Crystals that contain gallium: band gaps

I ran LDA calculations in PySCF for 11 crystals that contain gallium, and the table collects their band gaps. Structure relaxation was done earlier with PBE+D3(BJ), and I kept those structures here. The mean atomic mass column comes from the chemical formula alone.

| crystal | band gap (eV) | mean atomic mass (u) |
|---|---|---|
| Ga3InTeSe3 (P3m1) | 0.00 | 86.1 |
| Ga3InTe4 (P3m1) | 0.00 | 104.3 |
| YGaSe3 (P3m1) | 0.17 | 79.1 |
| Ga2TeSe (P3m1) | 0.17 | 86.5 |
| Ga4TeSe3 (P3m1) | 0.27 | 80.4 |
| Ga4TeSe2S (P3m1) | 0.37 | 74.6 |
| Ga3InSe4 (P3m1) | 0.38 | 80.0 |
| Ga2SeS (P-6m2) | 0.74 | 62.6 |
| Ga3InS4 (P3m1) | 0.99 | 56.5 |
| GaS (P6_3/mmc) | 1.34 | 50.9 |
| LiGaCl4 (C2/m) | 2.93 | 36.4 |

- In the series Ga3InS4 0.99 eV, Ga3InSe4 0.38 eV, Ga3InTe4 0.00 eV, only one element changes, moving down its group, and the band gap goes down every time.
- On the whole, band gap falls as mean atomic mass rises in this table, with some exceptions.
- Ga4TeSe3 does not fit the trend. Compared with YGaSe3, its mean atomic mass is higher (80.4 u against 79.1 u), while its band gap is larger (0.27 eV against 0.17 eV).
- Of the entries, 7 contain selenium. Their mean band gap is 0.30 eV, while the other crystals come to 1.31 eV.